The table below lists the mean nearest-neighbour distance and minimum direct gap of 8 single layers, all calculated with r2SCAN+rVV10 in VASP 6.6.1.

| crystal | mean nearest-neighbour distance (Å) | minimum direct gap (eV) |
|---|---|---|
| GeSb2Se4 | 2.7640 | 0.531 |
| GeBi2Se4 | 2.8142 | 0.628 |
| Mo2Te3S | 2.5637 | 1.236 |
| ZrHfSn2Se8 | 2.6684 | 1.297 |
| WTeS | 2.5251 | 1.679 |
| WS2 | 2.4046 | 1.988 |
| WMoO6 | 1.7760 | 2.562 |
| Hf2BrN2Cl | 2.3396 | 2.816 |

Of all the crystals in the table, Hf2BrN2Cl has the largest minimum direct gap, 2.816 eV, and GeSb2Se4 the smallest, 0.531 eV. As a broad tendency, the crystals with the larger minimum direct gap are those with the smaller mean nearest-neighbour distance, but the tendency admits exceptions. GeBi2Se4 is an exception: its minimum direct gap is larger than that of GeSb2Se4 (0.628 eV against 0.531 eV), yet its mean nearest-neighbour distance is larger, 2.8142 Å against 2.7640 Å. If we separate the 3 crystals that contain selenium from the rest, the mean minimum direct gap is 0.819 eV in the first group and 2.056 eV in the second.